### Calculated volume per atom, band gap and density of crystals that contain tellurium

This table covers 17 crystals that contain tellurium. For each, it gives the volume per atom, band gap and density. We calculated them with r2SCAN in VASP.

```
crystal,structure,volume per atom (Å³),band gap (eV),density (g/cm³)
Mg3TeSe2,P3m1,28.544,2.256,3.5
YTeCl,P6_3mc,32.741,1.980,4.3
ScTe,rock salt,25.584,0.000,5.6
Sn4TeSeS2,Pmmm,27.294,0.000,5.7
Ga2Cu2Te3S,C2,24.914,0.767,5.7
Nb3Ag2TeS6,Amm2,19.716,0.000,5.7
WTeO6,P4mm,13.522,1.261,6.3
Cd2PbTe2Se,Cm,33.479,1.436,6.3
ZnCdSn6Te8,I4/mmm,30.670,0.000,6.5
Cd2TeSe,P-3m1,25.537,0.000,7.0
CdHg5Te2Se2S2,C2,30.197,0.000,7.3
Hg2TeS,P3m1,30.785,0.000,7.6
Pb6TeSe3S2,Cm,30.552,0.691,7.6
TiRe3Te4S4,R3m,22.446,0.000,7.7
Hg5Te3Se2,Cm,33.108,0.000,7.7
ThPTe,P4/nmm,26.639,0.000,8.1
GaAuTe2,P-3m1,24.896,0.000,8.7
```

The smallest volume per atom belongs to WTeO6 (13.522 Å³). The largest belongs to Cd2PbTe2Se (33.479 Å³). Knowing the volume per atom of a crystal here says little about its band gap. Among these crystals, 3 contain mercury. Their mean volume per atom is 31.363 Å³. For the rest it is 26.181 Å³.